For 12 crystals of space group Pmmm, the table gives the density and mean nearest-neighbour distance as calculated with PBE in VASP 6.6.1. The mean atomic mass is fixed by the formula and needs no calculation.

<table>
<tr><th>crystal</th><th>mean atomic mass (u)</th><th>density (g/cm³)</th><th>mean nearest-neighbour distance (Å)</th></tr>
<tr><td>ReW6Mo</td><td>173.15</td><td>17.7</td><td>2.60</td></tr>
<tr><td>Ta8C3N5</td><td>97.10</td><td>14.6</td><td>2.19</td></tr>
<tr><td>Hf4CN3</td><td>96.00</td><td>13.4</td><td>2.27</td></tr>
<tr><td>NiCuAgPt</td><td>106.30</td><td>12.6</td><td>2.63</td></tr>
<tr><td>Ce4Cu2AuPd</td><td>123.87</td><td>9.5</td><td>2.98</td></tr>
<tr><td>PtRhO4</td><td>60.33</td><td>9.1</td><td>1.99</td></tr>
<tr><td>HfTiW2O8</td><td>60.17</td><td>8.6</td><td>2.02</td></tr>
<tr><td>Pb2SeS</td><td>131.36</td><td>7.6</td><td>3.03</td></tr>
<tr><td>HfTiO4</td><td>48.39</td><td>6.8</td><td>2.02</td></tr>
<tr><td>CdZnS2</td><td>60.48</td><td>5.4</td><td>2.59</td></tr>
<tr><td>ZrWO4F2</td><td>47.13</td><td>4.8</td><td>1.94</td></tr>
<tr><td>CsKNaScF6</td><td>35.39</td><td>3.4</td><td>2.26</td></tr>
</table>

Pb2SeS has the largest mean nearest-neighbour distance in the table (3.03 Å), and ZrWO4F2 has the smallest mean nearest-neighbour distance (1.94 Å). The mean atomic mass and the mean nearest-neighbour distance follow a common tendency, with a higher mean atomic mass generally going with a larger mean nearest-neighbour distance.

PtRhO4 departs from this trend: its mean atomic mass is higher than that of CsKNaScF6 (60.33 u against 35.39 u), yet its mean nearest-neighbour distance is smaller (1.99 Å against 2.26 Å). Close agreement in mean atomic mass, 60.17 u for HfTiW2O8 and 60.48 u for CdZnS2, comes with a clear difference in mean nearest-neighbour distance, 2.02 Å and 2.59 Å.